For 12 crystals that contain silicon, band gaps were calculated with HSE03, using VASP. The structures used here are r2SCAN relaxations. Mean atomic mass is fixed by the formula, so it is not a result of these calculations.

```
crystal     structure  band gap (eV)  mean atomic mass (u)
Si4GeSnN8          Pm           4.03                 29.70
Sr2MgSi2O7    P-42_1m           6.04                 30.64
Si13Ge             R3           0.99                 31.27
ZrHfSi2O8        Immm           2.99                 37.82
SiGeSnN4       P2_1/m           2.99                 39.35
HfSi2SnO8        Immm           4.20                 40.11
CdSiN2           R-3m           0.00                 42.13
Cr3Si           Pm-3n           0.00                 46.02
Hf2SiGeO8        Imm2           4.02                 48.81
Ni2PtSi4         R-3m           0.00                 60.69
Si5Sn3          P-43m           0.88                 62.07
ZrPdSi           Pnma           0.00                 75.24
```

The band gap and the mean atomic mass tend to move in opposite directions: a larger band gap mostly comes with a lower mean atomic mass. An exception: HfSi2SnO8 has a larger band gap than Si13Ge (4.20 eV against 0.99 eV), while its mean atomic mass is higher (40.11 u against 31.27 u). 4 crystals here contain oxygen. Their band gap averages 4.31 eV, against 1.11 eV for the others.